## Computed bulk moduli for crystals that contain palladium

Listed here are bulk moduli for 10 crystals that contain palladium. The values were obtained from calculations with PBEsol in the unnamed plane-wave code. No calculation is involved in the mean atomic mass, which is fixed by the formula.

| crystal | structure | bulk modulus (GPa) | mean atomic mass (u) |
|---|---|---|---|
| PdTeSe | P3m1 | 74 | 104.33 |
| LuPd | CsCl type | 112 | 140.69 |
| PdTe | P6_3/mmc | 116 | 117.01 |
| PdIn | CsCl type | 136 | 110.62 |
| GePd | Pnma | 145 | 89.53 |
| GdPd3 | Pm-3m | 145 | 119.13 |
| MnPd | CsCl type | 156 | 80.68 |
| ScPd3 | Pm-3m | 169 | 91.05 |
| Cu3Pd | Pm-3m | 178 | 74.26 |
| PdCu3N | Pm-3m | 192 | 62.21 |

The bulk modulus ranges from 74 GPa for PdTeSe to 192 GPa for PdCu3N. In general, the bulk modulus is lower where the mean atomic mass is higher. An exception is seen for GdPd3 and PdTeSe: GdPd3 has the higher mean atomic mass of the two (119.13 u against 104.33 u), yet its bulk modulus is higher (145 GPa against 74 GPa).